The ionisation energy, minimum direct gap and electron affinity of films that contain cadmium

For this report I calculated the ionisation energy, minimum direct gap and electron affinity of 6 films that contain cadmium, using MS2 in VASP, and the results are gathered in the table below. Before these calculations, the structures were relaxed using a different method, r2SCAN.

```
crystal	crystal structure	film	ionisation energy (eV)	minimum direct gap (eV)	electron affinity (eV)
MgCdSeS(11-20)	P3m1	10.4 Å	6.040	2.36	3.684
Zn2CdSeS2(100)	I-4m2	9.9 Å	5.922	2.05	3.867
Cd2SeS(11-20)	P3m1	8.4 Å	6.144	2.03	4.120
CdSe(10-10)	wurtzite	3.8 Å	5.713	1.97	3.743
CdPbTeSe(11-20)	R3m	8.5 Å	4.994	1.63	3.821
CdHgSeS(11-20)	R3m	8.5 Å	5.775	1.25	4.523
```

Of the crystals in the table, MgCdSeS(11-20) has the largest minimum direct gap (2.36 eV) and CdHgSeS(11-20) has the smallest minimum direct gap (1.25 eV). In most cases a larger minimum direct gap goes with a higher ionisation energy. One exception concerns MgCdSeS(11-20) and Cd2SeS(11-20). The minimum direct gap is larger for MgCdSeS(11-20) (2.36 eV) than for Cd2SeS(11-20) (2.03 eV), while the ionisation energy of MgCdSeS(11-20), at 6.040 eV, is lower than that of Cd2SeS(11-20), at 6.144 eV.